This brief covers 13 point defects in crystals that contain germanium. Their distance to the site's neighbours and maximum gap near the Fermi level, as listed in the table, were calculated with r2SCAN in the unnamed code.

```
crystal    crystal structure                                                               defect  mean distance to neighbours (Å)  max. gap near the Fermi level (eV)
Ge2Se3S                   C2                                                             8.33% As                             2.44                               0.985
Li2GeO3               Cmc2_1                                           Al-doped, cell of 36 atoms                             1.76                               3.910
Si3Ge4Sn               P-43m                                           Ga-doped, cell of 32 atoms                             2.42                               0.544
Si5Ge6Sn                  C2                                           Sb-doped, cell of 48 atoms                             2.65                               0.726
In2Ge2O7               Fd-3m                                           Sb-doped, cell of 44 atoms                             1.97                               1.790
CdGeP2                 I-42d                                                               25% Si                             2.48                               0.629
ThGeO4              I4_1/amd                                           Ta-doped, cell of 36 atoms                             2.24                               3.437
Si4Ge                   R-3m                                            B-doped, cell of 40 atoms                             2.10                               0.649
Ge4Te3S                   Cm                                                             4.17% Ga                             2.49                               0.235
LiGeBO4                  I-4  Hg-doped, −1.2% biaxial strain in the (001) plane, cell of 56 atoms                             2.30                               3.566
Si5Ge7                    C2                                           Sb-doped, cell of 36 atoms                             2.62                               0.773
Zn2GeSnO6                 R3                                           Sb-doped, cell of 40 atoms                             2.00                               1.783
Si5Ge4Sn                Imm2                                           Sb-doped, cell of 50 atoms                             2.63                               0.332
```

In general, the distance to the site's neighbours is smaller where the maximum gap near the Fermi level is larger, although the trend is not strict. The tendency does not hold for Sb-doped Si5Ge7 and Ga-doped Si3Ge4Sn. Although Sb-doped Si5Ge7 has a larger maximum gap near the Fermi level (0.773 eV, against 0.544 eV for Ga-doped Si3Ge4Sn), its distance to the site's neighbours of 2.62 Å is larger than the 2.42 Å of Ga-doped Si3Ge4Sn. The comparison of Ge2Se3S with 8.33% As with B-doped Si4Ge yields a further exception. Of the two, Ge2Se3S with 8.33% As has the larger maximum gap near the Fermi level, 0.985 eV as opposed to 0.649 eV. Its distance to the site's neighbours, however, is larger: 2.44 Å for Ge2Se3S with 8.33% As against 2.10 Å for B-doped Si4Ge.